# Minimum direct gaps of crystals of four elements

This record gives calculated minimum direct gaps for 8 crystals of four elements. The calculations were run in Quantum ESPRESSO 7.5 with PBEsol. The geometries used were taken from prior relaxations with PBE. Unlike the other columns, the mean atomic mass came directly from the composition.

| crystal | minimum direct gap (eV) | mean atomic mass (u) |
|---|---|---|
| AlInB2N4 (P-4m2) | 1.659 | 27 |
| SrZr2PbO6 (P4/mmm) | 3.002 | 57 |
| BaLiGaF6 (P312) | 6.116 | 36 |
| KLaHf2O6 (P4/mmm) | 3.673 | 63 |
| SrHfAl2O6 (Imm2) | 4.110 | 42 |
| Ba2ZrSnO6 (Fm-3m) | 3.671 | 58 |
| Sr2ZrTiO6 (P4/mmm) | 2.088 | 41 |
| NaLaHf2O6 (Amm2) | 4.031 | 61 |

The data showed no consistent trend between the mean atomic mass and the minimum direct gap. The upper end of the minimum direct gap range was 6.116 eV, for BaLiGaF6. The lower end was 1.659 eV, for AlInB2N4.